### Results for crystals that contain phosphorus: longitudinal speed of sound, shear modulus, elastic constant C12 and elastic constant C11

In the table that follows, 15 crystals that contain phosphorus are listed together with their longitudinal speed of sound, shear modulus, elastic constant C12 and elastic constant C11. These values were not measured but calculated, with PET-OMat-S in UPET 0.3.1.

\begin{tabular}{lrrrr}
\hline
crystal & longitudinal speed of sound (km/s) & shear modulus (GPa) & C12 (GPa) & C11 (GPa) \\
\hline
ScAlP2 (P3m1) & 6.1 & 15.01 & 48 & 92 \\
CdPbP2 (I-42d) & 3.7 & 21.12 & 39 & 64 \\
Al4In2BiAs4P (P3m1) & 4.4 & 26.91 & 36 & 94 \\
In6AsP5 (P3m1) & 4.5 & 30.03 & 40 & 98 \\
AlInP2 (P3m1) & 5.8 & 37.97 & 47 & 121 \\
Ga3As2P (I-4m2) & 5.0 & 40.48 & 21 & 126 \\
Ga3As2P (P3m1) & 5.0 & 40.75 & 37 & 125 \\
Ga3InP4 (P3m1) & 5.5 & 41.53 & 45 & 126 \\
Al3As2P (P3m1) & 6.3 & 41.88 & 44 & 135 \\
AlSb2P3 (P-3m1) & 5.3 & 42.71 & 48 & 136 \\
GdYP2 (R-3m) & 5.2 & 51.20 & 41 & 144 \\
MnCrGeP (P3m1) & 5.7 & 81.04 & 71 & 173 \\
NbSiP (P4/nmm) & 7.6 & 108.56 & 114 & 304 \\
NbCrW2P2 (P4mm) & 5.8 & 120.67 & 132 & 362 \\
TaWMoP3 (R3) & 6.1 & 129.95 & 111 & 311 \\
\hline
\end{tabular}

The highest elastic constant C12 in the table was that of NbCrW2P2, 132 GPa, and the lowest was that of Ga3As2P (I-4m2), 21 GPa. The longitudinal speed of sound and the elastic constant C12 went largely together: a higher longitudinal speed of sound usually came with a higher elastic constant C12. This did not hold for Al3As2P and MnCrGeP. The longitudinal speed of sound of Al3As2P was higher (6.3 km/s against 5.7 km/s), while its elastic constant C12 was lower (44 GPa against 71 GPa). Crystals that contain arsenic, of which there were 5, had a mean elastic constant C12 of 36 GPa, compared with 70 GPa for all others.